## Films with (100) faces compared by band gap, ionisation energy and electron affinity

Here we compare 9 films with (100) faces. For each one the table gives the band gap, ionisation energy and electron affinity. The values come from HSE06 calculations in VASP. The crystal structures come from an earlier relaxation with LDA.

```
crystal         crystal structure                    film  band gap (eV)  ionisation energy (eV)  electron affinity (eV)
Bi2Se3(100)                  Pnma                  11.6 Å          1.498                     5.6                   4.083
Hf3Ti2O10(100)                  –  9 Å, Ti at the surface          3.121                     6.7                   3.589
GaInSb2(100)               Pmn2_1                   8.8 Å          1.550                     5.1                   3.582
SiSn(100)                    Pmma        16.6 Å, H-capped          1.181                     4.7                   3.564
Ga2S3(100)                   Imm2                   3.6 Å          3.790                     6.9                   3.105
Pb5SeS4(100)               I4/mmm                   4.2 Å          2.333                     5.2                   2.856
BaBiClO2(100)                Cmcm                   8.7 Å          2.490                     5.3                   2.790
CeO2(100)                I4_1/amd                   8.5 Å          3.497                     6.1                   2.619
Zr2Hf3O10(100)                  –  9 Å, Zr at the surface          4.471                     6.0                   1.491
```

The band gap of Zr2Hf3O10(100) is 4.471 eV. This is the largest value here. The smallest value belongs to SiSn(100), at 1.181 eV. The table shows a trend. The ionisation energy is usually higher in crystals whose band gap is larger. An exception is Pb5SeS4(100) against Bi2Se3(100). Its band gap is larger (2.333 eV against 1.498 eV), yet its ionisation energy is lower (5.2 eV against 5.6 eV). The mean band gap is 3.395 eV for the 4 crystals that contain oxygen and 2.070 eV for all others.